For 7 films that contain phosphorus, the mean nearest-neighbour distance and surface energy were calculated with PET-MAD-S 1.6 using UPET. The results are given below.

| crystal | crystal structure | film | mean nearest-neighbour distance (Å) | surface energy (J/m²) |
|---|---|---|---|---|
| Al4AsP3(11-20) | R3m | 3.9 Å | 2.3045 | 0.75 |
| Al5As4P(100) | Imm2 | 4.0 Å | 2.3574 | 0.69 |
| GaInSbP(11-20) | P3m1 | 4.2 Å | 2.4346 | 0.30 |
| NbP(110) | I4_1md | 8.2 Å | 2.4721 | 2.22 |
| Ta2AsP(010) | Imm2 | 6.8 Å | 2.5029 | 2.63 |
| ScP(11-20) | P6_3/mmc | 5.5 Å | 2.5477 | 1.62 |
| K4BeAsP(11-20) | R3m | 11.3 Å | 2.6826 | 0.35 |

The largest mean nearest-neighbour distance in the table belongs to K4BeAsP(11-20), at 2.6826 Å. The smallest mean nearest-neighbour distance belongs to Al4AsP3(11-20), at 2.3045 Å. The surface energy and the mean nearest-neighbour distance show no clear relation in this table.